## Density of states near the Fermi level and volume per atom of crystals that contain copper

The values in the table are computed ones: the density of states near the Fermi level and volume per atom of 11 crystals that contain copper, from PBE runs in GPAW. The mean atomic mass is included for reference and is simply worked out from the formula of each crystal.

```
crystal      structure  DOS within 0.2 eV of the Fermi level (states/eV per atom)  volume per atom (Å³)  mean atomic mass (u)
NiCu2AuSn4        P3m1                                                       0.34                  19.7                   107
InCuAg2           P3m1                                                       0.27                  18.0                    99
Cu2AgSn         P2_1/m                                                       0.28                  16.3                    88
InCu2Ag          P-6m2                                                       0.34                  18.5                    87
Cu2Te            F-43m                                                       0.26                  18.6                    85
Ni2Cu3AgSn2       Amm2                                                       0.46                  14.8                    82
ZrCu                Cm                                                       1.04                  17.6                    77
Cu2AsF           P-4m2                                                       0.28                  15.7                    55
Zn6Cu2CO        P4/mmm                                                       0.26                  14.1                    55
AlNiCu2          F-43m                                                       0.41                  12.2                    53
Al4CuRu           R-3m                                                       0.38                  16.7                    45
```

- Sorted from the largest volume per atom to the smallest volume per atom, the list starts with NiCu2AuSn4 at 19.7 Å³ and ends with AlNiCu2 at 12.2 Å³.
- The volume per atom and the mean atomic mass broadly move together here. Where the volume per atom is larger, the mean atomic mass is mostly higher too.
- An example that breaks the trend is Al4CuRu, which has a larger volume per atom than Ni2Cu3AgSn2 (16.7 Å³ and 14.8 Å³) but a mean atomic mass that is lower (45 u and 82 u).
- Another exception appears when Cu2Te is compared with InCuAg2. Although Cu2Te has the larger volume per atom of the two (18.6 Å³ versus 18.0 Å³), its mean atomic mass of 85 u is lower than the value of 99 u found for InCuAg2.

With PBE, calculated volumes usually come out a little larger than measured, so the densities are a little too low.